Table of Young's modulus, elastic constant C13 and elastic constant C11 for crystals of space group P4mm

The table below covers 16 crystals of space group P4mm. Its columns give the Young's modulus, elastic constant C13 and elastic constant C11. None of these values was measured. They come from MACE-MPA-0 calculations in MACE.

```
crystal     Young's modulus (GPa)  C13 (GPa)  C11 (GPa)
TiTaNbIr9                   502.8        244     581.74
CoIr2RuSi8                   61.9        171     197.83
Fe2NiPt                     234.9        169     333.23
TiTaCo9W                    303.9        168     338.87
MnFeNi9Pt                   249.7        159     284.37
CoPdRu2Si8                   99.9        159     180.21
MnNi9PdPt                   235.8        156     274.61
Co3Ni4Cu3                   218.1        139     312.57
Mn3Co3Ni4                   213.6        113     244.57
Ti3CoRuMo                   165.4        111     304.38
SrZrPd4Si4                   88.6        103     166.90
LiZnFe2As2                   95.9         65     145.14
MnCu3Sb2                     69.0         61     102.83
Li2Fe2AsP                   100.2         41     124.08
NaLiFe2P2                    88.2         25     136.55
Rb2Ca2SbAs                   28.2         16      43.46
```

The highest Young's modulus belongs to TiTaNbIr9 (502.8 GPa). The lowest Young's modulus belongs to Rb2Ca2SbAs (28.2 GPa). Compare the Young's modulus with the elastic constant C11. On the whole, a higher Young's modulus comes with a higher elastic constant C11.

Li2Fe2AsP and CoIr2RuSi8 break the pattern. Li2Fe2AsP has the higher Young's modulus, at 100.2 GPa against 61.9 GPa. Its elastic constant C11, 124.08 GPa, is lower than the 197.83 GPa of CoIr2RuSi8. The 3 crystals that contain titanium have a mean Young's modulus of 324.0 GPa. For the others the mean is 137.2 GPa.